For 9 films that contain aluminium, the electron affinity, minimum direct gap and ionisation energy were computed at the RPBE level with GPAW. The table gives the results. All crystals entered the calculations in structures previously relaxed with PBEsol.

```
crystal,crystal structure,film,electron affinity (eV),minimum direct gap (eV),ionisation energy (eV)
ScAlN2(001),I4_1/amd,8.4 Å,2.243,1.4,3.63
Al3BiAs2(100),I-4m2,4.2 Å,3.227,1.2,4.33
AlN(11-20),P6_3/mmc,9.9 Å,2.429,2.1,4.54
AlSb(110),–,"9 Å, Sb at the surface",3.857,1.3,4.60
Al2Ga4BiSbP4(11-20),–,"8 Å, Bi at the surface",3.827,1.3,4.73
GaAlN2(001),–,"8 Å, Al at the surface",2.411,2.6,4.78
AlGa2Sb2P(11-20),P3m1,4.2 Å,3.615,1.6,5.11
GaAlP2(11-20),R3m,5.8 Å,5.002,0.5,5.51
Al2O3(0001),R-3c,13.0 Å,1.532,4.8,6.38
```

The electron affinity and the minimum direct gap tend to move in opposite directions. Where the electron affinity is larger, the minimum direct gap is mostly smaller. An exception appears between AlN(11-20) (electron affinity 2.429 eV, minimum direct gap 2.1 eV) and ScAlN2(001) (electron affinity 2.243 eV, minimum direct gap 1.4 eV). The electron affinity is larger for AlN(11-20), but its minimum direct gap is larger. The minimum direct gap is largest for Al2O3(0001) at 4.8 eV and smallest for GaAlP2(11-20) at 0.5 eV. The 3 crystals that contain phosphorus have a mean minimum direct gap of 1.1 eV, the others one of 2.2 eV.